The table below lists the bulk modulus, Debye temperature and longitudinal speed of sound of 7 crystals of space group P4/mmm, all calculated with PET-OMat-S in UPET.

| crystal | bulk modulus (GPa) | elastic Debye temperature (K) | longitudinal speed of sound (km/s) |
|---|---|---|---|
| ScAl2GaN4 | 213.9 | 879.77 | 9.365 |
| Ti2NiW | 163.8 | 319.88 | 4.970 |
| TaIr | 260.9 | 301.10 | 4.529 |
| Al6AuSn | 67.7 | 208.34 | 3.984 |
| ZnAgPt2 | 159.8 | 238.18 | 3.852 |
| SrCaTe2 | 35.7 | 220.71 | 3.796 |
| AuPd | 149.2 | 179.11 | 3.499 |

Of all the entries, ScAl2GaN4 reaches the highest longitudinal speed of sound and AuPd the lowest longitudinal speed of sound, at 9.365 km/s and 3.499 km/s respectively. On the whole, a higher Debye temperature goes with a higher longitudinal speed of sound in this table. Compared with Al6AuSn, ZnAgPt2 has the higher Debye temperature (238.18 K against 208.34 K). Even so, its longitudinal speed of sound is lower: 3.852 km/s against 3.984 km/s.